Distance to the site's neighbours and density of states near the Fermi level of point defects in crystals that contain aluminium

This table lists distance to the site's neighbours and density of states near the Fermi level for 13 point defects in crystals that contain aluminium, all calculated with PBE in VASP.

| crystal | crystal structure | defect | mean distance to neighbours (Å) | DOS within 0.4 eV of the Fermi level (states/eV per atom) |
|---|---|---|---|---|
| Hf5Al2C3 | R-3m | Zn-doped, cell of 30 atoms | 3.1455 | 0.344 |
| Nb6AlIn | Pm-3 | 16.7% Ta | 3.0491 | 1.275 |
| Ti4AlGeC2 | P-6m2 | Cd-doped, −1.2% biaxial strain in the (0001) plane, cell of 32 atoms | 2.9903 | 0.430 |
| Ta2Al5Ag | P4/mmm | Pt-doped, cell of 32 atoms | 2.9619 | 0.469 |
| Al10WMo | P312 | Pb-doped, cell of 36 atoms | 2.9120 | 0.212 |
| Al3Cu2 | P-3m1 | 5.56% Sn | 2.8611 | 0.309 |
| NbAl2Ni | I-4m2 | Sn-doped, cell of 36 atoms | 2.8395 | 0.837 |
| Al3Ru2 | I4/mmm | 6.67% Ga | 2.7949 | 0.337 |
| Al2CuIr | Pmmm | 12.5% Si, −3% biaxial strain in the (100) plane | 2.7629 | 0.347 |
| Cr2Al | I4/mmm | Si-doped, cell of 27 atoms | 2.7043 | 0.788 |
| AlNi | R-3m | Cd-doped, cell of 32 atoms | 2.7028 | 0.522 |
| AlCo | CsCl type | Mn-doped, cell of 32 atoms | 2.4609 | 0.501 |
| Ti3Al2W3C4 | P-3m1 | 16.7% Zr | 2.3205 | 0.410 |

The highest density of states near the Fermi level in the table belongs to Nb6AlIn with 16.7% Ta, at 1.275 states/eV per atom, and the lowest to Pb-doped Al10WMo, at 0.212 states/eV per atom. There's no obvious trend connecting distance to the site's neighbours with density of states near the Fermi level in these data.